Listed below are the ionisation energy, minimum direct gap and electron affinity of 12 sheets that contain selenium. All values were calculated at the HSE06 level, with VASP used throughout. All structures had been relaxed previously, using PBE+D3(BJ).

| crystal | form | ionisation energy (eV) | minimum direct gap (eV) | electron affinity (eV) |
|---|---|---|---|---|
| Sb2TeSeS | 2 layers | 5.1 | 0.815 | 4.45 |
| LiHf2CuSe5 | 2 layers | 5.2 | 1.087 | 4.08 |
| MoSe2 | 5 layers | 5.3 | 2.045 | 3.99 |
| WSe2 | single layer | 5.5 | 2.145 | 3.31 |
| Bi2Se3 | parallel, Se over a deeper Se | 5.9 | 0.950 | 4.96 |
| Bi2TeSe2 | single layer | 5.9 | 1.735 | 4.57 |
| ZrSe2 | 5 layers | 6.0 | 1.785 | 5.11 |
| GeAsSe | 3 layers | 6.1 | 2.428 | 3.74 |
| InSe | turned 180°, Se over In | 6.1 | 1.885 | 4.27 |
| ZrHf3Se4S4 | single layer | 6.3 | 1.465 | 4.95 |
| MgSbSe3 | 2 layers | 6.5 | 1.882 | 4.73 |
| ZrSn3Se8 | 2 layers | 6.5 | 0.929 | 5.65 |

Crystals with a larger minimum direct gap tend to have a smaller electron affinity. A departure from this tendency is seen for ZrSe2 and Sb2TeSeS. Although the minimum direct gap of ZrSe2 (1.785 eV) is larger than that of Sb2TeSeS (0.815 eV), its electron affinity is larger, at 5.11 eV against 4.45 eV. A mean electron affinity of 5.24 eV is obtained for the 3 crystals that contain zirconium, compared with 4.23 eV for the rest.